For 8 crystals of space group R-3m, the following table gives the minimum direct gaps as calculated with PBE in GPAW. Before these calculations, all structures were relaxed with PBEsol. The mean atomic mass is not a result of the calculations. It follows directly from the formula.

```
crystal  mean atomic mass (u)  minimum direct gap (eV)
InCuBr4                    83                      1.0
LiPt2S3                    82                      0.8
ZrSn3S8                    59                      0.8
CoAgO2                     50                      0.5
K4CdP2                     47                      1.0
TiCdN2                     47                      1.2
NaLiCl2                    25                      5.7
KNaF2                      25                      6.2
```

Of all the crystals in the table, KNaF2 has the largest minimum direct gap at 6.2 eV, while CoAgO2 has the smallest minimum direct gap at 0.5 eV. As a rule of thumb, the mean atomic mass tends to be lower where the minimum direct gap is larger. There are exceptions. Not every crystal fits, though. InCuBr4 has a larger minimum direct gap than CoAgO2 (1.0 eV against 0.5 eV), yet a higher mean atomic mass (83 u against 50 u).